Results for crystals that contain gallium: density and mean nearest-neighbour distance

Listed are 10 crystals that contain gallium with their density and mean nearest-neighbour distance, as calculated in VASP with PBE. The mean atomic mass was not calculated but followed from the formula.

| crystal | structure | mean atomic mass (u) | density (g/cm³) | mean nearest-neighbour distance (Å) |
|---|---|---|---|---|
| Hf4AlGa | P4/nbm | 135.1 | 11.2 | 2.800 |
| GaInTeSe | Ima2 | 97.8 | 5.6 | 2.727 |
| GaAgSe2 | I-42d | 83.9 | 5.4 | 2.513 |
| Ga3In4As6P | R3m | 82.1 | 5.1 | 2.548 |
| ZrGa2 | Fddd | 76.9 | 6.8 | 2.654 |
| AlGaIn3N5 | Cm | 51.1 | 6.1 | 2.005 |
| La2ScGaO6 | Fm-3m | 48.8 | 6.4 | 2.136 |
| AlGaAsN | Pmm2 | 46.4 | 4.6 | 2.115 |
| AlGa2BAs2N2 | P3m1 | 44.4 | 4.9 | 1.946 |
| AlGa5PN5 | Cm | 39.7 | 5.1 | 1.989 |

Where the mean atomic mass was higher, the mean nearest-neighbour distance was mostly larger too. GaAgSe2 and ZrGa2 did not fit the tendency. GaAgSe2 had the higher mean atomic mass, 83.9 u against 76.9 u, and still the smaller mean nearest-neighbour distance, 2.513 Å against 2.654 Å. At the top of the range in mean nearest-neighbour distance stood Hf4AlGa with 2.800 Å, and at the bottom AlGa2BAs2N2 with 1.946 Å. It remains open from these calculations whether all the crystals can be made. Several are only hypothetical.